We calculated the band gaps of 11 crystals with the cubic perovskite structure with r2SCAN, using GPAW 26.7.0. The results are listed below. These calculations start from structures relaxed with PBEsol. The column for mean atomic mass comes from the formula, not from the calculations.

| crystal | band gap (eV) | mean atomic mass (u) |
|---|---|---|
| SrZrO3 | 3.9 | 45.37 |
| LaGaO3 | 3.9 | 51.33 |
| YAlO3 | 3.4 | 32.78 |
| KNiF3 | 3.2 | 30.96 |
| SnPbO3 | 2.2 | 74.78 |
| KNbO3 | 2.0 | 36.00 |
| KSnF3 | 1.8 | 42.96 |
| ZrGeO3 | 1.7 | 42.37 |
| TiSnO3 | 1.3 | 42.91 |
| CsSnCl3 | 0.8 | 71.59 |
| LaFeO3 | 0.0 | 48.55 |

The mean atomic mass does not follow the band gap in any clear way here.